Worked example: the band gap, net spin moment per atom and formation energy of crystals of space group Immm that contain oxygen

Here we look at 10 crystals of space group Immm that contain oxygen. Their band gap, net spin moment per atom and formation energy, as listed below, are results of calculations with r2SCAN, performed in the unnamed plane-wave code. Unlike the other columns, the mean atomic mass does not come from the calculations but from the formula of each crystal.

```
crystal	band gap (eV)	mean atomic mass (u)	net moment per atom (μB)	formation energy (eV/atom)
Mg2NiO3	3.019	26	0.000	-2.3783
NbVIr2O8	0.000	55	0.052	-1.8548
HfVSn2O8	0.706	50	0.083	-2.4865
Ti3VO8	0.280	27	0.083	-3.1274
Ir3WO8	0.000	74	0.096	-1.2561
Ti2NbVO8	0.262	31	0.167	-3.0627
BaY2NiO5	1.574	50	0.222	-3.0548
BaSrCo6O8	0.000	44	0.625	-1.4312
Sr2FeO3	0.216	47	0.666	-2.4793
BaSrFe6O8	0.000	43	1.391	-1.6720
```

In most cases, a crystal whose band gap is larger has a formation energy that is lower. The trend does not hold for Mg2NiO3 and Ti2NbVO8. Although the band gap of Mg2NiO3 is larger (3.019 eV compared with 0.262 eV), its formation energy of −2.3783 eV/atom is higher than the −3.0627 eV/atom of Ti2NbVO8.

Whether all of these crystals can be made is a question that calculations of this kind do not answer. Some of them exist only on paper.